### Table of formation energies for crystals of space group P-6

The following table holds calculated values. It gives the formation energies for 10 crystals of space group P-6. The calculations used r2SCAN in GPAW. The column for mean atomic mass needs no calculation. It is taken from the chemical formula.

```
crystal,formation energy (eV/atom),mean atomic mass (u)
TaWCN,-0.535,97.70
TaNbP2,-0.525,83.95
HfMoN2,-1.170,75.61
Hf3Rh3SiGe2,-0.981,113.06
HfMoCN,-0.728,75.11
Ta4NbVN6,-1.295,79.31
Ga2Pt6Ge,-0.473,153.62
HfVN2,-1.329,64.36
TaNb5N6,-1.362,60.79
ZrPd12Si3Ge2,-0.619,88.77
```

No crystal in the table has a formation energy above that of Ga2Pt6Ge, which is −0.473 eV/atom. None has a formation energy below that of TaNb5N6, which is −1.362 eV/atom. As a rule, a higher formation energy goes with a higher mean atomic mass in this table. TaNbP2 and Hf3Rh3SiGe2 go against this tendency. The formation energy of TaNbP2 is higher, at −0.525 eV/atom against −0.981 eV/atom. Yet its mean atomic mass is lower, at 83.95 u against 113.06 u. The 6 crystals that contain nitrogen have a mean formation energy of −1.070 eV/atom. The remaining crystals have a mean of −0.649 eV/atom.